For 12 crystals that contain germanium, the mean nearest-neighbour distance, formation energy and density were calculated with LDA, using SIESTA, and the results are collected in the following table.

```json
[
  {"crystal": "Ge2SiN4", "structure": "P2_1/m", "mean nearest-neighbour distance (Å)": 1.7735, "formation energy (eV/atom)": -0.8075, "density (g/cm³)": 4.7},
  {"crystal": "Ti3VSi3Ge", "structure": "Pm", "mean nearest-neighbour distance (Å)": 2.4533, "formation energy (eV/atom)": -0.6965, "density (g/cm³)": 5.2},
  {"crystal": "Cs5RbAu2Ge8", "structure": "Pm", "mean nearest-neighbour distance (Å)": 2.8996, "formation energy (eV/atom)": -0.3618, "density (g/cm³)": 5.5},
  {"crystal": "GeSnTeS", "structure": "Amm2", "mean nearest-neighbour distance (Å)": 2.6544, "formation energy (eV/atom)": -0.3601, "density (g/cm³)": 5.9},
  {"crystal": "Ge3SnSe4", "structure": "Cm", "mean nearest-neighbour distance (Å)": 2.7174, "formation energy (eV/atom)": -0.3220, "density (g/cm³)": 5.8},
  {"crystal": "GeSnTeSe", "structure": "R3m", "mean nearest-neighbour distance (Å)": 2.8637, "formation energy (eV/atom)": -0.2848, "density (g/cm³)": 6.3},
  {"crystal": "PdIrGe", "structure": "P6_3/mmc", "mean nearest-neighbour distance (Å)": 2.5405, "formation energy (eV/atom)": -0.1054, "density (g/cm³)": 14.5},
  {"crystal": "HfSi4Ge2C3", "structure": "Imm2", "mean nearest-neighbour distance (Å)": 2.0083, "formation energy (eV/atom)": 0.0976, "density (g/cm³)": 5.4},
  {"crystal": "Ge3Sn4C", "structure": "P-43m", "mean nearest-neighbour distance (Å)": 2.4121, "formation energy (eV/atom)": 0.3716, "density (g/cm³)": 5.9},
  {"crystal": "Ta3Ge2Pb3C4", "structure": "P3m1", "mean nearest-neighbour distance (Å)": 2.2082, "formation energy (eV/atom)": 0.7680, "density (g/cm³)": 10.0},
  {"crystal": "GeSn3C2", "structure": "P3m1", "mean nearest-neighbour distance (Å)": 2.2584, "formation energy (eV/atom)": 0.7926, "density (g/cm³)": 6.4},
  {"crystal": "GePb8C7", "structure": "P3m1", "mean nearest-neighbour distance (Å)": 2.3163, "formation energy (eV/atom)": 1.4127, "density (g/cm³)": 9.5}
]
```

A higher density is, for the most part, accompanied by a higher formation energy. GeSnTeS departs from this tendency. Its density is higher than that of HfSi4Ge2C3 (5.9 g/cm³ against 5.4 g/cm³), yet its formation energy is lower (-0.3601 eV/atom against 0.0976 eV/atom). GePb8C7 stands at the upper end of the range, with a formation energy of 1.4127 eV/atom, and Ge2SiN4 at the lower end, with -0.8075 eV/atom. A mean formation energy of 0.6885 eV/atom is found for the 5 crystals that contain carbon, as against -0.4197 eV/atom for the rest of the table. GeSnTeSe and GeSn3C2 have nearly the same density, 6.3 g/cm³ and 6.4 g/cm³, yet clearly different values of formation energy, -0.2848 eV/atom and 0.7926 eV/atom.